We calculated the gap between filled and empty levels and maximum atomic spin moment of 10 point defects in crystals that contain tungsten with PBE0, using VASP. The results are shown in the table below. The crystal structures used here were relaxed beforehand with a different method, PBE+D3(BJ).

| crystal | crystal structure | defect | gap between filled and empty levels (eV) | max. spin moment of an atom (μB) |
|---|---|---|---|---|
| WMoSe4 | P-6m2 | 6.25% Cl | 0.000 | 0.283 |
| W2TeSe3 | P3m1 | Sb-doped, cell of 36 atoms | 0.682 | 0.114 |
| WS2 | P6_3/mmc | Cl-doped, cell of 24 atoms | 0.000 | 0.238 |
| WMoTe2S2 | P-6m2 | S vacancy, cell of 23 atoms | 0.589 | 0.006 |
| WMoO4 | P-6m2 | 6.25% F, −1% biaxial strain in the (0001) plane | 0.000 | 0.252 |
| W2SeS3 | Pmn2_1 | I-doped, cell of 24 atoms | 0.000 | 0.260 |
| WMoSeS3 | P3m1 | Fe-doped, cell of 24 atoms | 0.736 | 2.990 |
| WSeS | P-6m2 | W vacancy (next to 6 Se), cell of 23 atoms | 0.672 | 0.000 |
| W2TeS3 | P3m1 | S vacancy (site 3 of 3), cell of 23 atoms | 1.078 | 0.003 |
| WMo3Se8 | Pmm2 | Fe-doped, cell of 24 atoms | 1.078 | 3.057 |

Sorting the crystals by gap between filled and empty levels does not bring any order into the maximum atomic spin moment. In this table, the two properties are not clearly related. We can split the table into two groups. The 3 crystals that contain tellurium have an average gap between filled and empty levels of 0.783 eV, and the other crystals average 0.355 eV.